**Calculated maximum zone-centre phonon frequency without LO shift and minimum optical phonon frequency of crystals that contain tellurium**

The following values of maximum zone-centre phonon frequency without LO shift and minimum optical phonon frequency were obtained from PBE+D3(BJ) calculations in GPAW for 10 crystals that contain tellurium. The mean atomic mass is given by the formula of each crystal and does not come from the calculations.

| crystal | structure | max. phonon at Γ, no LO shift (cm⁻¹) | mean atomic mass (u) | min. optical phonon at Γ (cm⁻¹) |
|---|---|---|---|---|
| Al2TeSe | R3m | 448 | 65.13 | 54.2 |
| SiTe2 | Ibam | 396 | 94.43 | 52.5 |
| TiTe2 | CdI2 type | 281 | 101.02 | 101.6 |
| GaIn3Te4 | P3m1 | 240 | 115.57 | 20.4 |
| As2Te2Se | R3m | 209 | 96.80 | 22.5 |
| BiAsTe2S | R3m | 206 | 114.23 | 43.0 |
| Sb2TeSe2 | R-3m | 192 | 105.81 | 58.1 |
| Sb2Te2Se | R3m | 178 | 115.54 | 53.9 |
| Bi2Te2Se | R3m | 153 | 150.43 | 42.8 |
| SnTe2 | CdI2 type | 145 | 124.64 | 106.9 |

The maximum zone-centre phonon frequency without LO shift is highest for Al2TeSe, at 448 cm⁻¹, and lowest for SnTe2, at 145 cm⁻¹. Crystals with a higher maximum zone-centre phonon frequency without LO shift tend to have a lower mean atomic mass.

The tendency does not hold for every pair. For GaIn3Te4, the maximum zone-centre phonon frequency without LO shift is higher than for Sb2TeSe2 (240 cm⁻¹ and 192 cm⁻¹), but the mean atomic mass is higher (115.57 u and 105.81 u). The series As2Te2Se 209 cm⁻¹, Sb2Te2Se 178 cm⁻¹, Bi2Te2Se 153 cm⁻¹ exchanges one element for the next heavier member of its group. At each step, the maximum zone-centre phonon frequency without LO shift becomes smaller.